Calculated elastic constant C33 and elastic constant C12 of crystals that contain cadmium

For each of 8 crystals that contain cadmium, the table lists the elastic constant C33 and elastic constant C12. These are computed values, obtained with SevenNet-0 as implemented in SevenNet 0.13.0.

```json
[
  {"crystal": "CdPtF6 (R-3m)", "C33 (GPa)": 131, "C12 (GPa)": 9.59},
  {"crystal": "MgCdSeS (P3m1)", "C33 (GPa)": 80, "C12 (GPa)": 36.95},
  {"crystal": "Mg2ZnCd3Se2S4 (P3m1)", "C33 (GPa)": 86, "C12 (GPa)": 42.00},
  {"crystal": "MgZn6CdS8 (P-42m)", "C33 (GPa)": 88, "C12 (GPa)": 54.97},
  {"crystal": "MgZn4CdO6 (R3)", "C33 (GPa)": 178, "C12 (GPa)": 104.41},
  {"crystal": "Ga2Cd3O6 (R3m)", "C33 (GPa)": 218, "C12 (GPa)": 110.91},
  {"crystal": "MgHfCdGeO6 (R3)", "C33 (GPa)": 247, "C12 (GPa)": 126.76},
  {"crystal": "MgZnCd2O4 (P4/mmm)", "C33 (GPa)": 206, "C12 (GPa)": 127.17}
]
```

There is a tendency for the elastic constant C33 to be higher when the elastic constant C12 is higher. One exception is Mg2ZnCd3Se2S4. Its elastic constant C12 is higher than that of CdPtF6 (42.00 GPa against 9.59 GPa), and still its elastic constant C33, at 86 GPa, is lower than that of CdPtF6, at 131 GPa. Averaged over the 4 crystals that contain oxygen, the elastic constant C33 is 212 GPa. The remaining crystals give a mean of 96 GPa.